This table holds calculated change in volume per atom and substitution energy for 10 point defects in crystals that contain iron. I ran the calculations in SevenNet at the SevenNet-0 level.

<table>
<tr><th>crystal</th><th>crystal structure</th><th>defect</th><th>change in volume (%)</th><th>substitution energy (eV)</th></tr>
<tr><td>TiFe</td><td>CsCl type</td><td>Ag-doped, cell of 32 atoms</td><td>1.764</td><td>1.5</td></tr>
<tr><td>FeRh</td><td>CsCl type</td><td>Au-doped, cell of 32 atoms</td><td>0.158</td><td>0.8</td></tr>
<tr><td>FeCo2Si</td><td>Heusler</td><td>Al-doped, cell of 32 atoms</td><td>1.219</td><td>0.8</td></tr>
<tr><td>FeAsS</td><td>P2_1/c</td><td>Sn-doped, cell of 36 atoms</td><td>1.322</td><td>0.7</td></tr>
<tr><td>FeCo</td><td>CsCl type</td><td>Pt-doped, cell of 32 atoms</td><td>0.959</td><td>0.5</td></tr>
<tr><td>LaFeSi</td><td>P4/nmm</td><td>Mn-doped, cell of 24 atoms</td><td>0.363</td><td>0.4</td></tr>
<tr><td>FeN</td><td>zinc blende</td><td>Co-doped, cell of 32 atoms</td><td>0.046</td><td>0.3</td></tr>
<tr><td>FeNi3</td><td>I4/mmm</td><td>Mn-doped, cell of 32 atoms</td><td>0.255</td><td>0.1</td></tr>
<tr><td>FeSb3</td><td>Im-3</td><td>Ni-doped, cell of 32 atoms</td><td>0.230</td><td>−0.4</td></tr>
<tr><td>FeSb</td><td>Cmcm</td><td>P-doped, cell of 32 atoms</td><td>−1.651</td><td>−1.0</td></tr>
</table>

In most pairs of crystals, the one with the higher substitution energy also has the larger change in volume per atom. One deviation concerns Au-doped FeRh and Mn-doped LaFeSi: with 0.8 eV against 0.4 eV, Au-doped FeRh has the higher substitution energy, yet its change in volume per atom, 0.158 %, is smaller than the 0.363 % of Mn-doped LaFeSi. The substitution energy ranges from −1.0 eV for P-doped FeSb to 1.5 eV for Ag-doped TiFe. All defects are treated as neutral. Their energies refer to exchange of atoms with the pure elements.